The table below lists the formation energy and volume per atom of 8 crystals that contain niobium, calculated with PBE+D3(BJ) in VASP 6.6.1. The column with the mean atomic mass needs no calculation, since the formula fixes it.

| crystal | structure | formation energy (eV/atom) | mean atomic mass (u) | volume per atom (Å³) |
|---|---|---|---|---|
| Nb5S8 | C2/m | -1.26 | 55 | 17.39 |
| NbS2 | P6_3mc | -1.13 | 52 | 18.57 |
| NbMo3Se5S3 | Pm | -0.83 | 73 | 19.10 |
| Nb3MoSe3S5 | Pm | -1.00 | 64 | 19.23 |
| Nb2TeS3 | Pmn2_1 | -0.98 | 68 | 20.50 |
| NbW3Te4S4 | P3m1 | -0.53 | 107 | 20.77 |
| NbAgP2Se6 | C2 | -0.19 | 74 | 23.05 |
| NbSbP2I2 | P-6m2 | 0.12 | 88 | 23.40 |

At the top of the range in formation energy sits NbSbP2I2 with 0.12 eV/atom, and at the bottom Nb5S8 with -1.26 eV/atom. The volume per atom and the formation energy broadly follow each other in this table: where one is larger, the other is mostly higher. Compare Nb3MoSe3S5 and NbMo3Se5S3: Nb3MoSe3S5 has a larger volume per atom, 19.23 Å³ against 19.10 Å³, and still its formation energy of -1.00 eV/atom is lower than the -0.83 eV/atom of NbMo3Se5S3.